**Overview of the calculated minimum direct gap, ionisation energy and electron affinity of sheets that contain selenium**

The minimum direct gap, ionisation energy and electron affinity reported here for 13 sheets that contain selenium are calculated values. They were obtained with VASP 6.6.1, using HSE06. The geometries were not relaxed in these calculations but had been optimized earlier with LDA.

| crystal | minimum direct gap (eV) | ionisation energy (eV) | electron affinity (eV) |
|---|---|---|---|
| Pb2SeS | 1.851 | 4.54 | 2.7 |
| SnSe | 1.618 | 4.86 | 3.4 |
| Cd2SeS | 1.438 | 5.40 | 4.1 |
| Sb2Se3 | 1.185 | 5.53 | 4.6 |
| BiSbTeSe2 | 1.578 | 5.86 | 4.5 |
| Zr2PtSnSe8 | 0.947 | 5.88 | 4.9 |
| Zr2HfSe6 | 1.944 | 5.91 | 4.9 |
| HfSe2 | 2.208 | 5.91 | 4.8 |
| Sc2TeSe2 | 2.312 | 5.97 | 4.3 |
| Hf2Se3S | 1.231 | 6.07 | 4.9 |
| GaInSe3 | 0.863 | 6.40 | 5.8 |
| ZrHfSeS3 | 1.488 | 6.43 | 5.0 |
| ScInSe3 | 1.340 | 6.66 | 5.9 |

In general, a higher ionisation energy is accompanied by a larger electron affinity. An exception to this trend is Sc2TeSe2: its ionisation energy is higher than that of Zr2PtSnSe8 (5.97 eV vs 5.88 eV), yet its electron affinity is smaller (4.3 eV vs 4.9 eV). The electron affinity is largest for ScInSe3 (5.9 eV) and smallest for Pb2SeS (2.7 eV).